# Films with (11-20) faces: surface energy and band gap

Below are 8 films with (11-20) faces with their surface energy and band gap, calculated with r2SCAN using VASP.

| crystal | crystal structure | film | surface energy (J/m²) | band gap (eV) |
|---|---|---|---|---|
| RbSbF6(11-20) | R-3 | 11.6 Å | 0.127 | 6.15 |
| ZnCdTe2(11-20) | P3m1 | 8.8 Å | 0.220 | 2.24 |
| Al2PN(11-20) | P3m1 | 8.6 Å | 0.386 | 1.55 |
| Pb3Se2S(11-20) | P-3m1 | 8.5 Å | 0.299 | 1.46 |
| TiAl2Co(11-20) | R3m | 8.5 Å | 1.380 | 0.00 |
| MoSiC2(11-20) | P3m1 | 6.2 Å | 1.987 | 0.00 |
| Al3NiCu(11-20) | P-3m1 | 6.1 Å | 1.547 | 0.00 |
| ScTe(11-20) | NiAs type | 10.1 Å | 0.759 | 0.00 |

On the whole, the surface energy drops as the band gap rises, though not in every case. The tendency does not hold for Al2PN(11-20) and Pb3Se2S(11-20). With 1.55 eV, Al2PN(11-20) has a larger band gap than Pb3Se2S(11-20) (1.46 eV), while its surface energy, 0.386 J/m², is higher than that of Pb3Se2S(11-20) (0.299 J/m²). The surface energy is highest for MoSiC2(11-20) (1.987 J/m²) and lowest for RbSbF6(11-20) (0.127 J/m²).